Comparison of crystals that contain chromium by maximum atomic spin moment and volume per atom

The 13 crystals that contain chromium in the table were treated with PW91 in SIESTA, and their maximum atomic spin moment and volume per atom are given as calculated.

```
crystal,max. spin moment of an atom (μB),volume per atom (Å³)
NaCrSe2 (R-3m),3.3,21.337
TaCrN2 (Imm2),1.0,9.746
CrCuS2 (R3m),2.9,16.675
CrAgS2 (R3m),2.9,18.627
CrFeNiCu (P4mm),2.7,11.485
TiCrCN (Cm),2.1,9.384
ZnCrFeNi (P4mm),3.3,12.920
LiCr4BiO8 (I-4m2),2.7,11.613
CrInAsO6 (P312),2.1,10.761
Cr3S4 (C2/m),3.5,17.257
CrN (rock salt),2.6,9.064
CrTlS2 (R3m),2.9,22.275
TaCrN2 (P-6),1.7,10.383
```

Ordered by volume per atom, the crystals fall roughly into the same order of maximum atomic spin moment. The trend does not hold for CrTlS2 relative to Cr3S4. The volume per atom is larger for CrTlS2 (22.275 Å³) than for Cr3S4 (17.257 Å³), while the maximum atomic spin moment is smaller for CrTlS2 (2.9 μB) than for Cr3S4 (3.5 μB). TaCrN2 (P-6) and CrN also break the trend: the volume per atom of TaCrN2 (P-6) is larger, at 10.383 Å³ compared with 9.064 Å³, yet its maximum atomic spin moment is smaller, at 1.7 μB compared with 2.6 μB. No crystal in the table exceeds CrTlS2 in volume per atom, at 22.275 Å³, and none falls below CrN, at 9.064 Å³.